Results table: density of states near the Fermi level and work function of films with (100) faces

Below are 10 films with (100) faces with their density of states near the Fermi level and work function, as calculated using SIESTA with BLYP. All geometries come from an earlier relaxation with PBEsol.

| crystal | crystal structure | film | DOS within 0.2 eV of the Fermi level (states/eV per atom) | work function (eV) |
|---|---|---|---|---|
| WO2(100) | rutile | 9.9 Å | 0.380 | 5.7 |
| NiB(100) | Cmcm | 8.7 Å | 0.396 | 4.5 |
| NiPdSiGe(100) | Pmn2_1 | 3.4 Å | 0.558 | 4.2 |
| Al2CoNi(100) | Pmma | 8.1 Å | 0.454 | 4.2 |
| FeCoNi(100) | I4mm | 4.9 Å | 1.167 | 3.8 |
| ZrAl3(100) | I4/mmm | 10.0 Å | 0.418 | 3.5 |
| AlPb(100) | C2/m | 10.6 Å | 0.598 | 3.3 |
| HfTi2(100) | C2/m | 4.8 Å | 1.572 | 3.2 |
| Hf2Pd(100) | I4/mmm | 6.5 Å | 0.700 | 2.7 |
| LiSc(100) | P4/nmm | 6.4 Å | 1.065 | 2.0 |

Of all entries, WO2(100) has the largest work function at 5.7 eV, while LiSc(100) has the smallest at 2.0 eV. As a general tendency, a higher density of states near the Fermi level goes with a smaller work function in this table. Against the tendency, NiPdSiGe(100) shows a higher density of states near the Fermi level than ZrAl3(100) (0.558 states/eV per atom vs. 0.418 states/eV per atom), while its work function is larger (4.2 eV vs. 3.5 eV).